Here we look at 9 crystals of space group P-3m1. Their density of states near the Fermi level and lattice parameter a were calculated with LAK, using VASP, and are given in the table.

```
crystal	DOS within 0.2 eV of the Fermi level (states/eV per atom)	a (Å)
CrRe2	0.91	2.7338
VMoC2	0.77	2.9387
HfMo2C3	0.52	3.1532
HfW2C3	0.44	3.1465
CrMoC2	0.44	2.8565
Zr2RuN3	0.36	3.3097
Al2PbC2	0.21	3.4731
Be2PbP2	0.12	3.7742
Cd3SeO2	0.11	3.6213
```

The density of states near the Fermi level ranges from 0.11 states/eV per atom for Cd3SeO2 up to 0.91 states/eV per atom for CrRe2. When we compare the density of states near the Fermi level with the lattice parameter a, we see that a higher density of states near the Fermi level usually comes with a smaller lattice parameter a. HfMo2C3 and CrMoC2 depart from this pattern. The density of states near the Fermi level is higher for HfMo2C3 (0.52 states/eV per atom) than for CrMoC2 (0.44 states/eV per atom), yet the lattice parameter a of HfMo2C3, at 3.1532 Å, is larger than the 2.8565 Å found for CrMoC2.